Worked example: volume per atom and maximum zone-centre phonon frequency without LO shift of crystals of three elements

For this exercise we take 9 crystals of three elements and tabulate their volume per atom and maximum zone-centre phonon frequency without LO shift, values that were calculated with SevenNet-0 using SevenNet 0.13.0.

```
crystal           volume per atom (Å³)  max. phonon at Γ, no LO shift (cm⁻¹)
TaNb3Se8 (P2/m)                  23.51                                 253.3
Pb6S5O (C2/m)                    26.14                                 266.9
VAlFe2 (Heusler)                 11.63                                 295.8
AlRhRu (Pmmm)                    17.18                                 400.5
CaZnO2 (P-4m2)                   13.68                                 454.1
ZrHfO4 (C2/m)                    14.58                                 739.8
LiNbO3 (R-3c)                    11.15                                 830.5
TaPO4 (Cmmm)                      9.80                                 872.0
WMoO6 (P42_12)                   14.32                                1034.7
```

The volume per atom and the maximum zone-centre phonon frequency without LO shift tend to move in opposite directions: where the volume per atom is larger, the maximum zone-centre phonon frequency without LO shift is usually lower. ZrHfO4 and VAlFe2 go against this tendency. ZrHfO4 has the larger volume per atom (14.58 Å³ against 11.63 Å³), yet its maximum zone-centre phonon frequency without LO shift is higher: 739.8 cm⁻¹ against 295.8 cm⁻¹. The volume per atom ranges from 9.80 Å³ for TaPO4 up to 26.14 Å³ for Pb6S5O.